The table below lists the band gap, ionisation energy and electron affinity of 15 films that contain phosphorus, calculated with PBE+D4 in CP2K 2026.2. The crystal structures had been relaxed with PBE before these calculations were carried out.

| crystal | crystal structure | film | band gap (eV) | ionisation energy (eV) | electron affinity (eV) |
|---|---|---|---|---|---|
| Al4GaP5(11-20) | R3m | 5.8 Å | 0.4 | 5.73 | 5.3 |
| Al5As3P2(11-20) | R3m | 6.0 Å | 0.3 | 5.33 | 5.0 |
| Ga2SbP(11-20) | R3m | 6.2 Å | 0.2 | 4.90 | 4.7 |
| In2AsP(11-20) | R3m | 6.4 Å | 0.6 | 5.01 | 4.4 |
| Al4SbAs2P(11-20) | – | 8 Å, Sb at the surface | 1.0 | 5.26 | 4.3 |
| Al4InAs2P3(010) | Cm | 8.0 Å | 1.4 | 5.61 | 4.2 |
| AlGa4P5(100) | Imm2 | 7.8 Å | 1.4 | 5.58 | 4.2 |
| GaBPN(11-20) | R3m | 9.6 Å | 0.9 | 5.08 | 4.2 |
| GaInAsP(11-20) | R3m | 10.3 Å | 0.9 | 5.08 | 4.1 |
| AlGaPN(11-20) | R3m | 7.0 Å | 0.7 | 4.81 | 4.1 |
| Al4SbAsP2(010) | Cm | 4.1 Å | 2.0 | 5.84 | 3.8 |
| Al2InAs2P(100) | Imm2 | 4.1 Å | 1.9 | 5.68 | 3.7 |
| Ga2InAsP2(100) | Imm2 | 4.0 Å | 1.8 | 5.49 | 3.7 |
| Ga5As2P3(100) | I-4m2 | 4.0 Å | 1.8 | 5.35 | 3.6 |
| BaMg2P2(11-20) | P-3m1 | 6.6 Å | 0.7 | 3.86 | 3.1 |

The electron affinity and the band gap broadly move in opposite directions. A crystal with a larger electron affinity will usually have a smaller band gap, though not always. Al4InAs2P3(010) and BaMg2P2(11-20) go against this tendency. The electron affinity is larger for Al4InAs2P3(010) (4.2 eV) than for BaMg2P2(11-20) (3.1 eV), whereas the band gap of Al4InAs2P3(010), 1.4 eV, is larger than that of BaMg2P2(11-20), 0.7 eV. Of the crystals in the table, Al4SbAsP2(010) has the largest band gap (2.0 eV) and Ga2SbP(11-20) the smallest band gap (0.2 eV).